**Table of band gap, ionisation energy and electron affinity for films that contain sulfur**

This file holds band gap, ionisation energy and electron affinity for 10 films that contain sulfur. The values come from LDA calculations run in CP2K. Before these calculations, all structures had been relaxed with r2SCAN.

```
crystal            crystal structure    film  band gap (eV)  ionisation energy (eV)  electron affinity (eV)
LaCuSO(100)                   P4/nmm   5.9 Å           0.89                   3.804                     2.9
Pb5Se2S3(11-20)                 R-3m   4.2 Å           1.47                   4.995                     3.5
Zn2CdSeS2(100)                 I-4m2   4.0 Å           2.20                   5.919                     3.7
Zn5SeS4(100)                    Imm2   5.7 Å           2.28                   6.002                     3.7
Mg3Se2S(10-10)                 P-3m1  13.1 Å           0.58                   4.589                     4.0
CuInS2(110)                    I-42d   3.9 Å           1.45                   5.662                     4.2
MnZnS2(11-20)                   P3m1   5.8 Å           0.64                   5.041                     4.4
Zn2Cd2HgS5(11-20)                R3m   8.0 Å           1.57                   6.100                     4.5
CdPb4Te4S(11-20)                 R3m   6.6 Å           0.24                   4.780                     4.5
SnSeS(110)                      Imma   5.3 Å           0.77                   5.741                     5.0
```

Among these crystals, the band gap of Zn5SeS4(100) is largest, at 2.28 eV. The band gap of CdPb4Te4S(11-20) is smallest, at 0.24 eV. Crystals with a higher ionisation energy mostly have a larger band gap as well. There are exceptions.

One exception is SnSeS(110). It has a higher ionisation energy than Pb5Se2S3(11-20) (5.741 eV against 4.995 eV), but its band gap is smaller (0.77 eV against 1.47 eV). Of the crystals listed, 4 contain zinc. On average their band gap is 1.67 eV. The other crystals average 0.90 eV. Compare Pb5Se2S3(11-20) (ionisation energy 4.995 eV, band gap 1.47 eV) with MnZnS2(11-20) (ionisation energy 5.041 eV, band gap 0.64 eV). The ionisation energy is close, the band gap is clearly different.